Listed in the table are the formation energies of 8 crystals that contain silicon, computed with LDA using the VASP 6.6.1 code. The mean atomic mass, by contrast, is not a result of the calculations. It can be found from the formula.

| crystal | mean atomic mass (u) | formation energy (eV/atom) |
|---|---|---|
| MgSiO3 (R-3) | 20.08 | -3.185 |
| ZrSiGe2O8 (Imm2) | 32.71 | -2.672 |
| HfTi7Si8 (Cm) | 46.14 | -0.853 |
| La2NiSi3 (P-6m2) | 70.13 | -0.741 |
| NiIr2Si6 (P-3m1) | 67.96 | -0.525 |
| WSi2 (P6_222) | 80.00 | -0.364 |
| MgSiSb2 (R3m) | 73.98 | 0.109 |
| SiGe3C (Cm) | 51.60 | 0.311 |

If you sort the table by mean atomic mass, you will find that a higher mean atomic mass generally means a higher formation energy. Not every pair follows this pattern. Compare La2NiSi3 and SiGe3C: La2NiSi3 has the higher mean atomic mass, 70.13 u to 51.60 u, and still its formation energy, -0.741 eV/atom, is lower than the 0.311 eV/atom of SiGe3C. SiGe3C stands out with the highest formation energy in the table (0.311 eV/atom), while the lowest formation energy belongs to MgSiO3 (-3.185 eV/atom).